For 13 crystals that contain sulfur, the volume per atom and minimum direct gap were calculated with LDA, using VASP, and are collected in the table. No calculation is involved in the mean atomic mass, which is fixed by the formula.

\begin{tabular}{lrrr}
\hline
crystal & mean atomic mass (u) & volume per atom (Å³) & minimum direct gap (eV) \\
\hline
CaS (rock salt) & 36 & 21.64 & 2.84 \\
Al2S3 (R-3c) & 30 & 16.79 & 2.66 \\
ZnS (zinc blende) & 49 & 18.68 & 2.13 \\
Zr2TeSO2 (P2\_1) & 62 & 16.38 & 1.93 \\
IrAsS (Pmn2\_1) & 100 & 16.51 & 1.43 \\
Cu2S (Pn-3m) & 53 & 18.74 & 1.33 \\
W4Se5S3 (Pm) & 102 & 18.68 & 1.17 \\
SnS2 (Fd-3m) & 61 & 22.45 & 1.05 \\
Sn3Se2S4 (P-1) & 71 & 22.83 & 1.01 \\
HfSnS3 (Pnma) & 79 & 22.00 & 0.68 \\
Cd3Se2S (P3m1) & 88 & 26.26 & 0.50 \\
Zn2TeS (P3m1) & 73 & 22.75 & 0.20 \\
Cd2HgSeS2 (Cm) & 95 & 25.36 & 0.19 \\
\hline
\end{tabular}

The largest minimum direct gap in the table is found for CaS (2.84 eV), the smallest for Cd2HgSeS2 (0.19 eV). In general, the volume per atom is smaller where the minimum direct gap is larger. One exception is given by CaS and IrAsS, with values of minimum direct gap of 2.84 eV and 1.43 eV and values of volume per atom of 21.64 Å³ and 16.51 Å³. Here the crystal with the larger minimum direct gap, CaS, has the larger volume per atom. Another exception is found for Al2S3 and Zr2TeSO2. Although Al2S3 has the larger minimum direct gap (2.66 eV against 1.93 eV), its volume per atom of 16.79 Å³ is larger than that of Zr2TeSO2 (16.38 Å³). The 4 crystals that contain selenium have a mean minimum direct gap of 0.72 eV, against 1.58 eV for the remaining crystals.